Calculated values of formation energy, mean nearest-neighbour distance, elastic constant C44 and elastic constant C11 for crystals of space group R3m

Calculations with PET-MAD-S 1.6, performed in UPET 0.3.1, yield the formation energy, mean nearest-neighbour distance, elastic constant C44 and elastic constant C11 of the 11 crystals of space group R3m listed below.

```
crystal     formation energy (eV/atom)  mean nearest-neighbour distance (Å)  C44 (GPa)  C11 (GPa)
Sr2AgPt                          -0.50                               2.9611         12         77
SiSn3Pb                           0.18                               2.7341         18         70
Cd2PI                            -0.39                               2.6060          5         63
AlGaSbAs                         -0.38                               2.5128         30        109
Si4GeSn3                          0.17                               2.4985         29        101
Al8Sb3AsP4                       -0.46                               2.4420         32        115
Al2In2BAs5                       -0.23                               2.3823         33        107
Al3In2P4N                        -0.47                               2.2827         31         74
Ga2CS                            -0.19                               2.0644         39        223
TiNbN2                           -1.31                               1.9752         44        246
VTlC2                             0.89                               1.9718         21        190
```

The elastic constant C11 and the elastic constant C44 tend to rise together across the table. Of VTlC2 and Al2In2BAs5, it is VTlC2 that has the higher elastic constant C11 (190 GPa, against 107 GPa for Al2In2BAs5). Its elastic constant C44, however, is lower: 21 GPa against 33 GPa. The elastic constant C44 ranges from 5 GPa for Cd2PI to 44 GPa for TiNbN2.